**Table of maximum shift of a host atom, maximum gap near the Fermi level and maximum atomic spin moment for point defects in crystals that contain chromium**

Using VASP, the maximum shift of a host atom, maximum gap near the Fermi level and maximum atomic spin moment of 8 point defects in crystals that contain chromium were calculated with PBE. The results are tabulated below.

```json
[
  {"crystal": "CrAl3O6", "crystal structure": "R3", "defect": "Al vacancy (site 3 of 3), cell of 39 atoms", "max. shift of a host atom (Å)": 0.20, "max. gap near the Fermi level (eV)": 1.1, "max. spin moment of an atom (μB)": 2.729},
  {"crystal": "CrInH2O4", "crystal structure": "Pm", "defect": "Cr-on-In antisite, cell of 32 atoms", "max. shift of a host atom (Å)": 0.16, "max. gap near the Fermi level (eV)": 1.1, "max. spin moment of an atom (μB)": 2.879},
  {"crystal": "MnCr2O4", "crystal structure": "spinel", "defect": "Cr-on-Mn antisite, cell of 28 atoms", "max. shift of a host atom (Å)": 0.02, "max. gap near the Fermi level (eV)": 0.4, "max. spin moment of an atom (μB)": 4.249},
  {"crystal": "Sr2VCrO6", "crystal structure": "Fm-3m", "defect": "Cr vacancy, cell of 39 atoms", "max. shift of a host atom (Å)": 0.27, "max. gap near the Fermi level (eV)": 0.2, "max. spin moment of an atom (μB)": 1.778},
  {"crystal": "LaCr2BO6", "crystal structure": "R32", "defect": "La vacancy, cell of 39 atoms", "max. shift of a host atom (Å)": 0.50, "max. gap near the Fermi level (eV)": 0.3, "max. spin moment of an atom (μB)": 2.808},
  {"crystal": "ZnCr2Se4", "crystal structure": "spinel", "defect": "Zn vacancy, cell of 27 atoms", "max. shift of a host atom (Å)": 0.09, "max. gap near the Fermi level (eV)": 0.3, "max. spin moment of an atom (μB)": 2.925},
  {"crystal": "MgCr2O4", "crystal structure": "I4_1/amd", "defect": "Cr-on-Mg antisite, cell of 28 atoms", "max. shift of a host atom (Å)": 0.06, "max. gap near the Fermi level (eV)": 0.3, "max. spin moment of an atom (μB)": 3.342},
  {"crystal": "Cr4AlCuS8", "crystal structure": "F-43m", "defect": "C interstitial, cell of 29 atoms", "max. shift of a host atom (Å)": 0.90, "max. gap near the Fermi level (eV)": 0.3, "max. spin moment of an atom (μB)": 2.899}
]
```

In general, the maximum shift of a host atom is smaller where the maximum atomic spin moment is larger. An exception is seen for the C interstitial in Cr4AlCuS8 and the Al vacancy in CrAl3O6: the C interstitial in Cr4AlCuS8 has the larger maximum atomic spin moment of the two (2.899 μB against 2.729 μB), yet its maximum shift of a host atom is larger (0.90 Å against 0.20 Å). The maximum shift of a host atom ranges from 0.02 Å for the Cr-on-Mn antisite in MnCr2O4 to 0.90 Å for the C interstitial in Cr4AlCuS8.